Calculated band gaps for crystals that contain phosphorus

Below are calculated values of the band gaps for 10 crystals that contain phosphorus. The method throughout was LDA, run in Quantum ESPRESSO. Before these calculations, all structures were relaxed with PBEsol. The column of mean atomic mass comes from the chemical formula, not from the calculations.

| crystal | mean atomic mass (u) | band gap (eV) |
|---|---|---|
| Hg6As3P (R-3m) | 145.93 | 0.0 |
| NiPdP (P-62m) | 65.36 | 0.0 |
| Ga2PN (Pmn2_1) | 46.11 | 0.0 |
| In2B4P3N3 (Cm) | 33.99 | 0.0 |
| FeCoP (P-62m) | 48.58 | 0.0 |
| Mg3Cd3P4 (P-42m) | 53.40 | 0.3 |
| Al2GaSb2P (Cm) | 66.36 | 0.7 |
| OsP2 (Pnnm) | 84.06 | 0.8 |
| Al4GaP5 (R3m) | 33.25 | 1.4 |
| Hg3PIO4 (P2_13) | 91.52 | 1.7 |

Sorting by band gap does not bring the mean atomic mass into any recognisable order here.